**Computed maximum gap near the Fermi level, substitution energy and maximum atomic spin moment, point defects in crystals that contain oxygen**

Entries: 7 point defects in crystals that contain oxygen. Columns: maximum gap near the Fermi level, substitution energy and maximum atomic spin moment, as calculated with r2SCAN in VASP 6.6.1.

<table>
<tr><th>crystal</th><th>crystal structure</th><th>defect</th><th>max. gap near the Fermi level (eV)</th><th>substitution energy (eV)</th><th>max. spin moment of an atom (μB)</th></tr>
<tr><td>Si2N2O</td><td>Cmc2_1</td><td>V-doped, cell of 40 atoms</td><td>1.62</td><td>1.84</td><td>0.96</td></tr>
<tr><td>ZrHfTi2O8</td><td>P2</td><td>Nb-doped, cell of 24 atoms</td><td>3.12</td><td>1.96</td><td>0.42</td></tr>
<tr><td>NaNO3</td><td>R-3c</td><td>Si-doped, cell of 30 atoms</td><td>3.43</td><td>−3.95</td><td>0.25</td></tr>
<tr><td>Zr2HfTiO8</td><td>C222</td><td>Sb-doped, cell of 36 atoms</td><td>2.98</td><td>7.81</td><td>0.22</td></tr>
<tr><td>Al2SiGeO7</td><td>Cm</td><td>Sb-doped, cell of 44 atoms</td><td>1.79</td><td>7.30</td><td>0.22</td></tr>
<tr><td>Na2MoO4</td><td>spinel</td><td>Nb-doped, cell of 56 atoms</td><td>4.62</td><td>0.99</td><td>0.20</td></tr>
<tr><td>Ba2LaTaO6</td><td>R-3</td><td>Zr-doped, cell of 40 atoms</td><td>4.11</td><td>1.70</td><td>0.13</td></tr>
</table>

The maximum gap near the Fermi level tends to fall as the maximum atomic spin moment rises, with some exceptions. The comparison between Nb-doped ZrHfTi2O8 and Sb-doped Al2SiGeO7 breaks the pattern. The maximum atomic spin moment is 0.42 μB for Nb-doped ZrHfTi2O8 and 0.22 μB for Sb-doped Al2SiGeO7, but the maximum gap near the Fermi level of Nb-doped ZrHfTi2O8, 3.12 eV, is larger than the 1.79 eV found for Sb-doped Al2SiGeO7. Nb-doped Na2MoO4 has the largest maximum gap near the Fermi level (4.62 eV), V-doped Si2N2O the smallest (1.62 eV). All defects are taken as neutral. Energies refer to exchange of atoms with the pure elements.